Table of nitrogen-doped crystals that contain oxygen with their gap between filled and empty levels and maximum atomic spin moment

I calculated the gap between filled and empty levels and maximum atomic spin moment for 9 nitrogen-doped crystals that contain oxygen with r2SCAN, using the unnamed code, and put the results in the table below. The crystal structures were relaxed beforehand with a different method, PBEsol.

| crystal | crystal structure | defect | gap between filled and empty levels (eV) | max. spin moment of an atom (μB) |
|---|---|---|---|---|
| NbVO5 | Cc | N-doped, cell of 28 atoms | 0.99 | 0.6 |
| Y2TaNbO8 | P1 | N-doped, cell of 24 atoms | 1.06 | 0.6 |
| HfGeO4 | I4_1/a | N-doped, cell of 24 atoms | 1.68 | 0.6 |
| Mg4ZnO5 | Immm | N-doped, cell of 50 atoms | 0.54 | 0.5 |
| GaCuO2 | P6_3/mmc | N-doped, cell of 32 atoms | 0.00 | 0.2 |
| LaSc2RuO6 | R3 | N-doped, cell of 40 atoms | 0.57 | 0.9 |
| ScInCu2O4 | C2/m | N-doped, −0.75% biaxial strain in the (001) plane, cell of 32 atoms | 0.00 | 0.2 |
| GaCuW2O8 | P2 | N-doped, cell of 24 atoms | 0.00 | 0.5 |
| La5YO9 | Cm | N-doped, cell of 30 atoms | 1.26 | 0.7 |

The mean gap between filled and empty levels is 0.00 eV among the 3 crystals that contain copper and 1.02 eV among the remaining ones. Broadly, the crystals with a larger maximum atomic spin moment are the ones with a larger gap between filled and empty levels, though there are exceptions. N-doped LaSc2RuO6 doesn't fit that tendency. Its maximum atomic spin moment is larger than that of N-doped HfGeO4 (0.9 μB against 0.6 μB), yet its gap between filled and empty levels is smaller (0.57 eV against 1.68 eV).